Below are density of states near the Fermi level and work function for 10 films that contain boron. All numbers come from r2SCAN calculations run in VASP 6.6.1. Structures used here were first relaxed at the PBE level.

| crystal | crystal structure | film | DOS within 0.2 eV of the Fermi level (states/eV per atom) | work function (eV) |
|---|---|---|---|---|
| V3B2(100) | P4/mbm | 5.7 Å | 0.8 | 4.07 |
| LuNi2B2C(100) | I4/mmm | 8.7 Å | 0.6 | 4.30 |
| Mo3B2(100) | P4/mbm | 12.1 Å | 0.5 | 4.47 |
| VB2(11-20) | P6/mmm | 4.5 Å | 0.5 | 5.41 |
| YNi2B2C(100) | I4/mmm | 7.1 Å | 0.5 | 4.09 |
| YCo2B2(101) | I4/mmm | 6.6 Å | 0.4 | 4.87 |
| VB(001) | – | 9 Å, V at the surface | 0.4 | 3.92 |
| TaV2B3(001) | – | 9 Å, Ta at the surface | 0.3 | 3.75 |
| Ir2B3(100) | C2/m | 20.9 Å | 0.3 | 5.39 |
| B4AsPN2(11-20) | P3m1 | 4.4 Å | 0.1 | 5.24 |

Of all entries, VB2(11-20) has the largest work function (5.41 eV) and TaV2B3(001) the smallest (3.75 eV). The density of states near the Fermi level and the work function do not follow each other in any clear way here.